**Germanium-doped crystals that contain silicon, calculated gap between filled and empty levels and change in volume per atom**

The table lists gap between filled and empty levels and change in volume per atom for 14 germanium-doped crystals that contain silicon, calculated with PBEsol in GPAW 26.7.0.

\begin{tabular}{lrrrr}
\hline
crystal & crystal structure & defect & gap between filled and empty levels (eV) & change in volume (\%) \\
\hline
Os2Si3 & Pbcn & Ge-doped, cell of 40 atoms & 0.84 & 0.36 \\
SrSi2 & P4\_332 & Ge-doped, cell of 24 atoms & 0.00 & 0.63 \\
Si & diamond & Ge-doped, cell of 32 atoms & 0.46 & 0.38 \\
Cu2HgSiSe4 & I-4 & Ge-doped, cell of 32 atoms & 0.00 & 0.87 \\
MgSiAs2 & I-42d & Ge-doped, cell of 32 atoms & 0.10 & 0.46 \\
SiSn & zinc blende & Ge-doped, cell of 32 atoms & 0.32 & -1.35 \\
Si4SnC5 & P3m1 & Ge-doped, cell of 40 atoms & 0.95 & 0.71 \\
ZnSiAsP & Cc & Ge-doped, cell of 32 atoms & 1.04 & 0.63 \\
SiCO4 & C222\_1 & Ge-doped, cell of 24 atoms & 4.85 & 1.33 \\
ZnHgSiSe4 & I-4 & Ge-doped, cell of 35 atoms & 0.95 & 0.47 \\
SrSi6N8 & Imm2 & Ge-doped, cell of 30 atoms & 0.00 & 6.01 \\
CoSi & P2\_13 & Ge-doped, cell of 32 atoms & 0.00 & 0.78 \\
ZrPtSi & half-Heusler & Ge-doped, cell of 24 atoms & 1.34 & 0.36 \\
Si5SnC6 & Cm & Ge-doped, cell of 24 atoms & 0.89 & 1.24 \\
\hline
\end{tabular}

The 3 crystals that contain carbon have a mean gap between filled and empty levels of 2.23 eV, the rest 0.46 eV. Here gap between filled and empty levels says little about change in volume per atom.